# Crystals of space group R3m: density, elastic constant C13, elastic constant C44 and volume per atom

Density, elastic constant C13, elastic constant C44 and volume per atom were calculated for 10 crystals of space group R3m with PET-MAD-S 1.6 in UPET and are collected below.

| crystal | density (g/cm³) | C13 (GPa) | C44 (GPa) | volume per atom (Å³) |
|---|---|---|---|---|
| AlInB2P4 | 3.52 | 61.7 | 43.2 | 16.958 |
| Al3Ga4As4P3 | 4.10 | 33.5 | 37.9 | 21.765 |
| Al4GaSbAs4 | 4.14 | 31.5 | 33.8 | 24.050 |
| Al3GaInN5 | 4.79 | 81.6 | 82.6 | 11.623 |
| Mg3Cd4Te6Se | 4.82 | 25.7 | 10.5 | 33.616 |
| Ba3TiMoO8 | 5.18 | 52.2 | 20.4 | 16.853 |
| Ga2In2SbAs3 | 5.47 | 29.4 | 25.4 | 27.138 |
| ZnSnBi2 | 7.22 | 19.9 | 13.6 | 34.607 |
| CoPdSeO | 7.83 | 92.9 | 26.0 | 13.809 |
| VWPC | 9.61 | 177.2 | 116.1 | 11.998 |

Range of elastic constant C44: from 10.5 GPa for Mg3Cd4Te6Se to 116.1 GPa for VWPC. Where the elastic constant C13 is higher, the elastic constant C44 is mostly higher too. Counterexample: elastic constant C13 of Ba3TiMoO8 is higher than that of Al4GaSbAs4 (52.2 GPa, 31.5 GPa), yet the elastic constant C44 of Ba3TiMoO8 is lower (20.4 GPa, 33.8 GPa). Averaged over the 3 crystals that contain phosphorus, the elastic constant C44 is 65.7 GPa. Over the rest it is 30.3 GPa.